Computed values of mean nearest-neighbour distance and elastic constant C11 for crystals of space group P-6m2

For 10 crystals of space group P-6m2, the mean nearest-neighbour distance and elastic constant C11 were calculated with r2SCAN, using VASP 6.6.1. The results are given in the table below.

| crystal | mean nearest-neighbour distance (Å) | C11 (GPa) |
|---|---|---|
| CsSn2AsBr2 | 3.185 | 38.36 |
| InAg3 | 2.900 | 105.62 |
| NbMoN2 | 2.184 | 603.75 |
| BaAlSn | 3.034 | 96.53 |
| BaAlSi | 2.856 | 122.35 |
| BaAlPb | 3.083 | 74.23 |
| BaAlGe | 2.880 | 111.51 |
| Sc2CuAgO4 | 1.994 | 219.02 |
| Ga2CuAgO4 | 1.955 | 264.83 |
| Sn2SbBr | 3.133 | 51.44 |

The elastic constant C11 broadly runs against the mean nearest-neighbour distance: where the mean nearest-neighbour distance is larger, the elastic constant C11 is mostly lower. The tendency does not hold for every pair. For NbMoN2, the mean nearest-neighbour distance is larger than for Sc2CuAgO4 (2.184 Å and 1.994 Å), but the elastic constant C11 is higher (603.75 GPa and 219.02 GPa). The elastic constant C11 is highest for NbMoN2, at 603.75 GPa, and lowest for CsSn2AsBr2, at 38.36 GPa.